Minimum optical phonon frequency, mean nearest-neighbour distance, maximum zone-centre phonon frequency without LO shift and minimum direct gap of crystals of space group R3m

The table lists minimum optical phonon frequency, mean nearest-neighbour distance, maximum zone-centre phonon frequency without LO shift and minimum direct gap for 9 crystals of space group R3m, all calculated at the PBEsol level with VASP.

```
crystal     min. optical phonon at Γ (cm⁻¹)  mean nearest-neighbour distance (Å)  max. phonon at Γ, no LO shift (cm⁻¹)  minimum direct gap (eV)
InBN2                                   159                                 1.70                               1151.64                      0.8
Al3Ga2N5                                 94                                 1.90                                824.93                      2.8
Na2Li2SeO                               −84                                 2.30                                442.19                      1.6
ZnGaPS                                   70                                 2.33                                371.87                      1.8
Zn2AsI                                   38                                 2.47                                261.82                      0.3
AlIn4AsP4                                35                                 2.50                                427.17                      0.5
NaAgCl2                                  24                                 2.57                                221.49                      1.9
Hf2CoAuSn2                               87                                 2.59                                253.71                      1.0
Al2BiSb                                  39                                 2.69                                313.94                      0.4
```

The mean nearest-neighbour distance ranges from 1.70 Å for InBN2 to 2.69 Å for Al2BiSb. Sorting by maximum zone-centre phonon frequency without LO shift puts the crystals roughly, but not strictly, in order of falling mean nearest-neighbour distance. Not every pair fits. Al2BiSb has 313.94 cm⁻¹ for the maximum zone-centre phonon frequency without LO shift and NaAgCl2 has 221.49 cm⁻¹, but the mean nearest-neighbour distance of Al2BiSb (2.69 Å) is larger than that of NaAgCl2 (2.57 Å). In the phonon table, a negative frequency stands for an imaginary one. Any such entry means the structure is not stable in this form.